## Maximum atomic spin moment and lattice parameter a in a set of crystals of space group Pmm2 that contain platinum

Below you'll find maximum atomic spin moment and lattice parameter a of 6 crystals of space group Pmm2 that contain platinum, as calculated with r2SCAN in VASP. Unlike the other columns, the mean atomic mass follows from the formula alone.

```
crystal      max. spin moment of an atom (μB)  mean atomic mass (u)  a (Å)
MnCoPdPt                                  4.0                103.84   2.77
Mn2FePd4Pt                                4.2                 98.31   4.03
Fe3CoNi5Pt3                               3.3                 92.10   3.67
CrFeNiPt                                  3.1                 90.40   2.71
Fe2Ni3Pd2Pt                               3.4                 86.96   3.65
Co6NiPt                                   1.9                 75.92   2.57
```

The largest maximum atomic spin moment in the table belongs to Mn2FePd4Pt at 4.2 μB, and the smallest to Co6NiPt at 1.9 μB. Crystals with a higher mean atomic mass mostly have a larger maximum atomic spin moment as well, though not in every case. Against the tendency, MnCoPdPt and Mn2FePd4Pt stand the other way round in maximum atomic spin moment: MnCoPdPt has the higher mean atomic mass (103.84 u vs. 98.31 u), but a maximum atomic spin moment of 4.0 μB, which is smaller than 4.2 μB.